I've put the densities of states near the Fermi level of 12 crystals that contain molybdenum into the table below. The figures come from rSCAN calculations run in GPAW 26.7.0. For the geometries, I used structures that had been relaxed with rev-vdW-DF2 beforehand. The mean atomic masses come straight from the chemical formulae rather than from the calculations.

| crystal | structure | DOS within 0.2 eV of the Fermi level (states/eV per atom) | mean atomic mass (u) |
|---|---|---|---|
| TaMoO4 | Pm | 0.293 | 56.8 |
| MoAsBr | P-6m2 | 0.881 | 83.6 |
| WMoP2Br2 | P-6m2 | 1.025 | 83.6 |
| NbMoSe3S | P3m1 | 0.438 | 76.3 |
| MoSnTe4 | P2/m | 0.597 | 120.8 |
| ReMoTe2S2 | P-6m2 | 0.288 | 100.2 |
| NbMoSe4 | P-6m2 | 0.447 | 84.1 |
| ReMoSe3S | P3m1 | 0.489 | 91.9 |
| TaMoSe4 | P-6m2 | 0.409 | 98.8 |
| MoSbS3 | P3m1 | 0.436 | 62.8 |
| TaMoSe3S | P3m1 | 0.411 | 91.0 |
| ZrMoSnSe6 | P3m1 | 0.232 | 86.6 |

Comparing mean atomic mass with density of states near the Fermi level across these crystals, I find no recognisable pattern. WMoP2Br2 has the highest density of states near the Fermi level in the table, at 1.025 states/eV per atom, and ZrMoSnSe6 the lowest, at 0.232 states/eV per atom.